The table lists mean nearest-neighbour distance and surface energy for 6 films with (001) faces that contain sulfur. All values were calculated with PET-OMat-S+D3(BJ) in UPET.

| crystal | crystal structure | film | mean nearest-neighbour distance (Å) | surface energy (J/m²) |
|---|---|---|---|---|
| TaAgS3(001) | Pnma | 12.3 Å | 2.372 | 0.318 |
| AlGaS3(001) | C2/m | 20.6 Å | 2.277 | 0.860 |
| SnS2(001) | Fd-3m | 7.8 Å | 2.525 | 0.521 |
| CsGaS2(001) | C2/c | 11.0 Å | 2.562 | 0.500 |
| Na3PS4(001) | I-43m | 13.8 Å | 2.336 | 0.484 |
| CdS(001) | rock salt | 5.4 Å | 2.643 | 0.510 |

The mean nearest-neighbour distance does not follow the surface energy in any clear way.